Calculated density of states near the Fermi level and work function of films that contain iridium

For 7 films that contain iridium I computed the density of states near the Fermi level and work function with RPBE. The calculations were carried out in SIESTA 5.4.2, and the table summarizes the results. I took the crystal structures from earlier relaxations performed with PBEsol.

```
crystal        crystal structure                     film  DOS within 0.2 eV of the Fermi level (states/eV per atom)  work function (eV)
PdIrGe(100)               P4/nmm                    9.6 Å                                                      0.591                 4.6
CaHfZnIr(110)              F-43m                    7.0 Å                                                      0.594                 2.6
PdIr(10-11)                 R-3m                    7.1 Å                                                      1.327                 4.7
IrRu2(0001)                    –  13 Å, Ru at the surface                                                      1.166                 4.8
Ga3Ir(100)              P4_2/mnm                   16.2 Å                                                      0.317                 4.4
NiIrSi2(110)                Pmm2                    6.7 Å                                                      0.400                 4.6
Al2CoIr(110)             Heusler                    4.1 Å                                                      1.121                 4.6
```

On the whole, the work function rises with the density of states near the Fermi level: where the density of states near the Fermi level is higher, the work function is mostly larger too. I find a departure from this tendency in CaHfZnIr(110) and NiIrSi2(110). The density of states near the Fermi level is 0.594 states/eV per atom for CaHfZnIr(110) and 0.400 states/eV per atom for NiIrSi2(110), so it is higher for CaHfZnIr(110), yet the work function of CaHfZnIr(110), 2.6 eV, is smaller than the 4.6 eV of NiIrSi2(110). With densities of states near the Fermi level of 0.591 states/eV per atom and 0.594 states/eV per atom, PdIrGe(100) and CaHfZnIr(110) are almost alike in this respect. Their work functions, however, are distinctly different: 4.6 eV and 2.6 eV.